Minimum direct gap and formation energy computed for crystals that contain gallium

For 11 crystals that contain gallium, the table reports the minimum direct gap and formation energy, computed at the PBE level in Quantum ESPRESSO 7.5. The mean atomic mass is not a calculated result. It follows directly from the chemical formula.

```
crystal     structure  mean atomic mass (u)  minimum direct gap (eV)  formation energy (eV/atom)
Al2GaBAs4          Pm                  54.3                     0.42                       -0.20
GaIn2P3            Cc                  65.4                     0.78                       -0.28
AlGaCu2Te4        I-4                  91.8                     0.51                       -0.30
Ga5In3P8         P3m1                  58.8                     0.62                       -0.32
Al2GaIn4P7        R3m                  57.1                     0.73                       -0.35
AlGa2As2P       I-4m2                  57.9                     1.08                       -0.41
YGa5N6           P3m1                  43.5                     1.54                       -0.54
Sc8AlGaN10       R-3m                  29.8                     1.16                       -1.62
MgAlGaO4          R3m                  26.4                     2.81                       -2.34
LuAlGaInO6         Cm                  48.2                     2.33                       -2.39
Sc2Ga2SiO8       C2/m                  29.6                     3.07                       -2.63
```

Sc2Ga2SiO8 shows the largest minimum direct gap in the set, 3.07 eV, while Al2GaBAs4 shows the smallest, 0.42 eV. A higher formation energy goes, for most of the crystals, with a smaller minimum direct gap. The tendency does not hold for GaIn2P3 and Ga5In3P8. Although the formation energy of GaIn2P3 is higher (-0.28 eV/atom compared with -0.32 eV/atom), its minimum direct gap, 0.78 eV, is larger than that of Ga5In3P8, 0.62 eV. Separating the 3 crystals that contain oxygen from the others gives mean values of the minimum direct gap of 2.74 eV and 0.85 eV, respectively.